**Results for sulfur vacancies in crystals that contain sulfur: defect formation energy and gap between filled and empty levels**

For 9 sulfur vacancies in crystals that contain sulfur, we calculated the defect formation energy and gap between filled and empty levels with PBE+D3(BJ), using VASP. The results are collected in the table.

| crystal | crystal structure | defect | defect formation energy (eV) | gap between filled and empty levels (eV) |
|---|---|---|---|---|
| WMoS4 | P-6m2 | S vacancy (next to 3 W), cell of 23 atoms | 3.4 | 0.45 |
| TiSn2Se2S4 | P-3m1 | S vacancy (next to 3 Sn), cell of 35 atoms | 1.9 | 0.00 |
| Hf3SeS5 | Cm | S vacancy (site 3 of 5), cell of 26 atoms | 4.0 | 0.00 |
| Ga8Te3Se3S2 | Pm | S vacancy (site 1 of 2), cell of 31 atoms | 3.1 | 0.51 |
| HfSeS | P3m1 | S vacancy, +1.5% biaxial strain in the (0001) plane, cell of 26 atoms | 4.1 | 0.00 |
| W3MoS8 | Imm2 | S vacancy (site 3 of 4), cell of 23 atoms | 3.5 | 0.44 |
| HfTiSn2S8 | P3m1 | S vacancy (site 4 of 8), cell of 35 atoms | 1.7 | 0.34 |
| WMo3SeS7 | P3m1 | S vacancy (site 2 of 7), cell of 47 atoms | 3.5 | 0.48 |
| Pt2SnS6 | P-3m1 | S vacancy (site 3 of 3), cell of 35 atoms | 2.2 | 0.16 |

On average, the gap between filled and empty levels is 0.46 eV for the 3 crystals that contain molybdenum. For the remaining crystals it is 0.17 eV. If you sort the crystals by defect formation energy, the gap between filled and empty levels column shows no clear pattern.

The defects are neutral, and their energies are given for atoms exchanged with the pure elements.